**Calculated surface energy and electron affinity of films that contain beryllium**

This table gathers calculated values of the surface energy and electron affinity for 15 films that contain beryllium. All of them come from PBEsol calculations run in VASP 6.6.1.

```
crystal,crystal structure,film,surface energy (J/m²),electron affinity (eV)
Be2CdHgS4(11-20),P3m1,9.3 Å,0.09,4.0
Be3HgSe2S2(11-20),R3m,7.3 Å,0.20,3.8
Be3CdSeS3(11-20),R3m,9.0 Å,0.22,3.7
MgBeHgS3(11-20),P3m1,3.9 Å,0.24,3.5
BeCd4Te3Se2(010),Cm,4.3 Å,0.25,3.5
Be2Cd3TeS4(100),I-4m2,3.9 Å,0.30,3.1
MgBeSe2(11-20),P3m1,5.8 Å,0.39,3.2
Be4CdSe2S3(11-20),R3m,5.4 Å,0.49,3.9
Be4CdSe5(100),I-4m2,7.4 Å,0.50,3.6
BeF2(10-11),P6_222,6.6 Å,0.61,2.6
Mg2Be4P3N(010),Cm,3.5 Å,0.64,3.0
MgBeO2(11-20),P3m1,4.5 Å,0.94,2.2
ZnBe3O4(110),Amm2,3.9 Å,1.28,3.1
BeInN(001),Cmce,5.0 Å,1.47,3.5
BeO(001),P4_2/mnm,9.4 Å,1.91,1.6
```

The highest surface energy in this set belongs to BeO(001) (1.91 J/m²), and the lowest surface energy belongs to Be2CdHgS4(11-20) (0.09 J/m²). The two properties tend to move in opposite directions: where the electron affinity is larger, the surface energy is usually lower. One exception is Be4CdSe2S3(11-20) compared with MgBeHgS3(11-20). Although the electron affinity of Be4CdSe2S3(11-20) is larger, at 3.9 eV against 3.5 eV, its surface energy of 0.49 J/m² is higher than the 0.24 J/m² of MgBeHgS3(11-20).